Here we gather the calculated shear modulus, volume per atom and elastic constant C13 of 6 crystals that contain caesium. Every value was obtained with PBEsol using the unnamed code.

```
crystal      structure  shear modulus (GPa)  volume per atom (Å³)  C13 (GPa)
Cs5RbI6          P-3m1                 4.55                  54.5       8.72
Cs4PdPt           R-3m                 5.12                  43.5      10.11
Cs4ZrHfI12        R-3m                 6.00                  42.6       5.80
Cs4ZrGeCl12       R-3m                 5.96                  30.3       6.41
Cs4HfGeCl12       R-3m                 6.00                  30.2       6.40
CsInS2          I4/mcm                12.86                  29.2       7.49
```

- Cs5RbI6 stands out with a volume per atom of 54.5 Å³, the largest in the table, while the volume per atom of CsInS2, at 29.2 Å³, is the smallest.
- A general trend links the two properties, in that a larger volume per atom usually comes with a lower shear modulus.
- Compare Cs4ZrHfI12 with Cs4ZrGeCl12: Cs4ZrHfI12 has the larger volume per atom, 42.6 Å³ against 30.3 Å³, while its shear modulus of 6.00 GPa is higher than the 5.96 GPa of Cs4ZrGeCl12.